## Table of maximum atomic spin moment and maximum gap near the Fermi level for point defects in crystals that contain oxygen

For 11 point defects in crystals that contain oxygen I computed the maximum atomic spin moment and maximum gap near the Fermi level using HSE03 as implemented in VASP. The values are collected below. I used structures relaxed with PBEsol as input for these calculations.

```
crystal    crystal structure                                     defect  max. spin moment of an atom (μB)  max. gap near the Fermi level (eV)
AlGaCu2O4              P-3m1               Al vacancy, cell of 31 atoms                              0.26                                1.23
Ca6PtO8                Fm-3m  O vacancy (6-fold site), cell of 29 atoms                              0.00                                2.74
CaSO4                   Cmcm                                      25% Y                              0.70                                6.98
ZrHfO4                I4_1md               Hf vacancy, cell of 23 atoms                              0.64                                2.77
Li3MnO2F2               Cmmm                 Pt-doped, cell of 32 atoms                              3.72                                1.21
LaScO3                  Pnma                                     25% Ti                              0.80                                3.22
Ga2O3                   R-3c                 Zn-doped, cell of 40 atoms                              0.11                                3.75
MnIn2O4               spinel        Mn-on-In antisite, cell of 28 atoms                              4.54                                1.68
WMoO6                   P4cc                  V-doped, cell of 32 atoms                              0.23                                0.28
HfO2                P4_2/nmc                                   12.5% Sc                              0.08                                5.70
ZrO2                P4_2/nmc                 Nb-doped, cell of 24 atoms                              0.85                                3.31
```

In this set the maximum gap near the Fermi level is smallest for V-doped WMoO6 (0.28 eV) and largest for CaSO4 with 25% Y (6.98 eV). I see no clear relation between the maximum gap near the Fermi level and the maximum atomic spin moment in this table.